The table below lists 9 point defects in crystals that contain tellurium with their outward shift of the neighbours and maximum atomic spin moment, all calculated with r2SCAN in VASP.

```
crystal     crystal structure                                             defect  mean outward shift of neighbours (Å)  max. spin moment of an atom (μB)
Sr3Te2Se                P-6m2                       Se vacancy, cell of 23 atoms                                 0.025                             0.000
KInTe2                 I4/mcm                 K-on-In antisite, cell of 32 atoms                                 0.452                             0.176
SbTeCl                      –         Te-on-Cl antisite, sheet, cell of 36 atoms                                -0.012                             0.220
MgTe                 wurtzite                       Mg vacancy, cell of 35 atoms                                -0.050                             0.229
As2Te3                      –         Te-on-As antisite, sheet, cell of 30 atoms                                 0.170                             0.291
Ge2Sb2Te5                  Cm  Sb-on-Te antisite (site 2 of 5), cell of 36 atoms                                -0.026                             0.308
Li2ZrTeO6                  R3                       Te vacancy, cell of 39 atoms                                 0.257                             0.733
CrGeTe3                     –         Te-on-Cr antisite, sheet, cell of 30 atoms                                 0.242                             3.452
LiMn2InTe4              I-42m                       Mn vacancy, cell of 31 atoms                                -0.061                             4.352
```

The largest outward shift of the neighbours in the table belongs to the K-on-In antisite in KInTe2 (0.452 Å), and the smallest to the Mn vacancy in LiMn2InTe4 (-0.061 Å). In this table there is no clear relation between the outward shift of the neighbours and the maximum atomic spin moment.